Computed formation energy, mean nearest-neighbour distance and density of selected crystals that contain indium

Calculations with PET-MAD-S 1.6 in UPET provided the formation energy, mean nearest-neighbour distance and density of the 7 crystals that contain indium in the table.

```
crystal             formation energy (eV/atom)  mean nearest-neighbour distance (Å)  density (g/cm³)
In2CdTe4 (Ama2)                        -0.5107                               2.7997              5.6
Nb3In (Pm-3n)                          -0.0598                               2.7382              8.7
MgZn4In3Pt4 (Pmm2)                     -0.4794                               2.6898             11.7
Ga3InSb2As2 (R3m)                      -0.3023                               2.5648              5.5
AlGa2InP4 (Amm2)                       -0.5201                               2.3847              3.9
Sc2AlInN4 (P2/m)                       -1.3771                               2.1754              5.5
ScAlIn2N4 (Cm)                         -0.8760                               2.0077              5.3
```

For most pairs of crystals in the table, the one with the higher density also has the larger mean nearest-neighbour distance. Compared with In2CdTe4, MgZn4In3Pt4 has a higher density (11.7 g/cm³ against 5.6 g/cm³) and nevertheless a smaller mean nearest-neighbour distance (2.6898 Å against 2.7997 Å). Although the density of In2CdTe4 (5.6 g/cm³) is close to that of Sc2AlInN4 (5.5 g/cm³), their mean nearest-neighbour distance differs markedly: 2.7997 Å against 2.1754 Å.